**Table of volume per atom, band gap and effective hole mass for crystals of space group P2/m that contain oxygen**

For 14 crystals of space group P2/m that contain oxygen, we calculated the volume per atom, band gap and effective hole mass with PBE, using VASP, and collect the results in the following table.

| crystal | volume per atom (Å³) | band gap (eV) | hole mass (mₑ) |
|---|---|---|---|
| Mg7ZnO8 | 9.66 | 3.61 | 2.51 |
| ZrTi3O8 | 11.27 | 1.93 | 2.36 |
| Mg4HfSnO8 | 11.52 | 3.35 | 2.11 |
| HfSi3O8 | 9.15 | 1.82 | 1.65 |
| TiSi3O8 | 8.69 | 1.18 | 1.65 |
| HfGe3O8 | 10.48 | 1.29 | 1.60 |
| HfSi2GeO8 | 9.59 | 1.91 | 1.58 |
| Sr4ZrHfO8 | 15.24 | 3.50 | 1.37 |
| BaSrZrHfO6 | 14.57 | 3.35 | 1.27 |
| HfZn4SnO8 | 12.09 | 1.56 | 1.22 |
| AlInCu2O4 | 12.20 | 0.94 | 1.22 |
| Mg5CdO6 | 10.33 | 2.70 | 1.12 |
| LuScO3 | 12.03 | 3.69 | 0.82 |
| InAg7O4 | 19.18 | 0.40 | 0.76 |

Of all entries, LuScO3 shows the largest band gap, at 3.69 eV, while InAg7O4 shows the smallest band gap, at 0.40 eV. In this table, the band gap and the effective hole mass show no clear relation to each other. Band gaps calculated with PBE are usually smaller than measured ones.